We calculated the density and Fermi velocity of 9 crystals that contain silver with AM05, using SIESTA 5.4.2, and collect the results here.

```
crystal   structure  density (g/cm³)  mean Fermi velocity (×10⁵ m/s)
GaAgPtRu      F-43m             13.4                             3.4
TaAg           Cmmm             14.1                             5.8
AlCuAg2       I-4m2              8.6                            10.2
AgRu           R-3m             11.7                             3.7
InAg3        I4/mmm             10.2                            13.3
CuAg2Sn     Heusler              9.7                            11.8
Al3Ag        I4/mmm              4.8                            13.3
InAgBi2        Immm              9.7                             8.7
Al2NiAg     Heusler              6.7                            10.8
```

- Taking only the 3 crystals that contain aluminium, the mean Fermi velocity is 11.4 ×10⁵ m/s. The remaining crystals average 7.8 ×10⁵ m/s.
- As a rule, the density is lower where the Fermi velocity is higher, with some exceptions.
- The trend does not hold for InAg3 and AlCuAg2. With 13.3 ×10⁵ m/s against 10.2 ×10⁵ m/s, InAg3 has the higher Fermi velocity, and still its density, at 10.2 g/cm³, is higher than that of AlCuAg2, at 8.6 g/cm³.